The table lists mean nearest-neighbour distance and product of resistivity and mean free path for 8 elemental crystals, all calculated with PBE+D3(BJ) in VASP.

```
crystal    mean nearest-neighbour distance (Å)  resistivity × mean free path (×10⁻¹⁶ Ω m²)
Sn (bcc)                                  3.24                                        5.69
Sn (hcp)                                  3.31                                        6.85
In (fcc)                                  3.33                                        6.98
Au (fcc)                                  2.90                                        8.42
Tl (bcc)                                  3.37                                        9.36
Tl (hcp)                                  3.41                                       11.23
Ca (fcc)                                  3.84                                       11.98
As (Cmce)                                 2.49                                       95.39
```

No clear link between the product of resistivity and mean free path and the mean nearest-neighbour distance can be seen here. With 3.84 Å, Ca has the largest mean nearest-neighbour distance in the table, while As has the smallest, 2.49 Å.